### Calculated mean nearest-neighbour distance, density and band gap of crystals of space group P2_1/m that contain arsenic

Listed are 6 crystals of space group P2_1/m that contain arsenic with their mean nearest-neighbour distance, density and band gap, as calculated by PBEsol in the unnamed plane-wave code. The column of mean atomic mass is derived from the chemical formula alone.

| crystal | mean nearest-neighbour distance (Å) | density (g/cm³) | mean atomic mass (u) | band gap (eV) |
|---|---|---|---|---|
| Al2AsP | 2.3663 | 2.97 | 39.96 | 0.3 |
| CsAsH2O4 | 1.4931 | 3.63 | 34.23 | 4.1 |
| Ga2AsP | 2.3523 | 4.73 | 61.34 | 0.3 |
| Li2Mg2BiAs | 2.7143 | 4.82 | 57.73 | 0.0 |
| GeSn2As4 | 2.5407 | 4.88 | 87.11 | 0.0 |
| Ba2ZnAsN | 2.3367 | 5.65 | 85.79 | 0.6 |

The mean nearest-neighbour distance and the band gap tend to move in opposite directions, a larger mean nearest-neighbour distance usually being accompanied by a smaller band gap.